# Crystals of the CsCl type, density and linear thermal expansion coefficient at 300 K

The table lists the density and linear thermal expansion coefficient at 300 K of 13 crystals of the CsCl type, calculated with PBEsol in VASP 6.6.1.

```
crystal  density (g/cm³)  linear thermal expansion at 300 K (×10⁻⁶/K)
CaTl               7.263                                         20.7
LiMg               1.306                                         29.8
MgTl               8.000                                         28.6
ScCd               6.157                                         12.4
ZrOs              13.638                                          5.6
TiOs              13.788                                          5.6
AlIr              13.603                                          7.7
AlNi               6.061                                         11.8
BeNi               6.518                                          9.9
TaMo              14.086                                          5.6
BaLi               2.955                                         20.8
FeSi               6.828                                          9.0
HfOs              18.349                                          5.5
```

Highest value of linear thermal expansion coefficient at 300 K: LiMg, 29.8 ×10⁻⁶/K. Lowest value: HfOs, 5.5 ×10⁻⁶/K. In most cases, a crystal whose density is higher has a smaller linear thermal expansion coefficient at 300 K.

An exception: MgTl, with a higher density than AlNi (8.000 g/cm³ against 6.061 g/cm³), has a linear thermal expansion coefficient at 300 K of 28.6 ×10⁻⁶/K, which is larger than the 11.8 ×10⁻⁶/K of AlNi. Mean linear thermal expansion coefficient at 300 K: 5.6 ×10⁻⁶/K for the 3 crystals that contain osmium, 15.6 ×10⁻⁶/K for the rest.